The table lists 11 crystals that contain silicon with their mean nearest-neighbour distance, formation energy, density of states near the Fermi level and density. I calculated all values with r2SCAN in VASP 6.6.1.

\begin{tabular}{lrrrrr}
\hline
crystal & structure & mean nearest-neighbour distance (Å) & formation energy (eV/atom) & DOS within 0.2 eV of the Fermi level (states/eV per atom) & density (g/cm³) \\
\hline
SiGe3C2 & P3m1 & 2.074 & 1.25 & 0.2 & 4.5 \\
Si2GeSnC2 & I-4m2 & 2.084 & 0.42 & 0.1 & 4.9 \\
Si3Sn6C & Cm & 2.444 & 0.41 & 0.1 & 5.2 \\
TaWSi2Ge2 & P4mm & 2.662 & -0.15 & 0.2 & 10.6 \\
WMoSi3Ge & Cm & 2.597 & -0.27 & 0.1 & 8.7 \\
VW2Si5Ge & I4mm & 2.577 & -0.27 & 0.3 & 8.7 \\
ThSi & P6\_3/mmc & 2.939 & -0.30 & 0.2 & 6.4 \\
NiAgPt2Si4 & Pm & 2.387 & -0.32 & 0.3 & 9.4 \\
Ti2V2Si3Ge & Pmmm & 2.537 & -0.37 & 0.6 & 5.3 \\
TiSiN & I-4m2 & 1.910 & -0.61 & 0.7 & 4.4 \\
Ti2SiGe & Pmc2\_1 & 2.518 & -0.71 & 0.3 & 5.3 \\
\hline
\end{tabular}

I see a tendency for a higher density to go with a larger mean nearest-neighbour distance. It is not without exceptions. Compare NiAgPt2Si4 with ThSi: NiAgPt2Si4 has the higher density (9.4 g/cm³ versus 6.4 g/cm³), but a mean nearest-neighbour distance (2.387 Å) that is smaller than that of ThSi (2.939 Å).

Caveat: calculations of this kind say nothing about whether all of these crystals can be made, and some have only been described on paper.